## Point defects in crystals that contain manganese: gap between filled and empty levels and maximum atomic spin moment

Calculated values of gap between filled and empty levels and maximum atomic spin moment are reported here for 7 point defects in crystals that contain manganese. All calculations used WC as implemented in SIESTA. Prior to these calculations, all structures had been relaxed with PBEsol.

\begin{tabular}{lrrrr}
\hline
crystal & crystal structure & defect & gap between filled and empty levels (eV) & max. spin moment of an atom (μB) \\
\hline
MnS & R-3m & Ag-doped, cell of 28 atoms & 0.000 & 4.084 \\
K2MnF4 & I4/mmm & F vacancy (6-fold site), cell of 27 atoms & 0.436 & 4.778 \\
Mn2FeCuO6 & R3 & O vacancy (3-fold site), cell of 39 atoms & 0.000 & 3.675 \\
MnCuO2 & P-1 & Ag-doped, cell of 32 atoms & 0.384 & 3.419 \\
MnNiF4 & Cmmm & F vacancy (next to 2 Mn and 1 Ni), cell of 23 atoms & 0.088 & 4.545 \\
Mn3Cd2Te5 & R3m & In-doped, cell of 30 atoms & 0.000 & 4.721 \\
K6MnO4 & P6\_3mc & Mn vacancy, cell of 43 atoms & 0.016 & 4.023 \\
\hline
\end{tabular}

Maximum atomic spin moment and gap between filled and empty levels show no consistent connection in these data.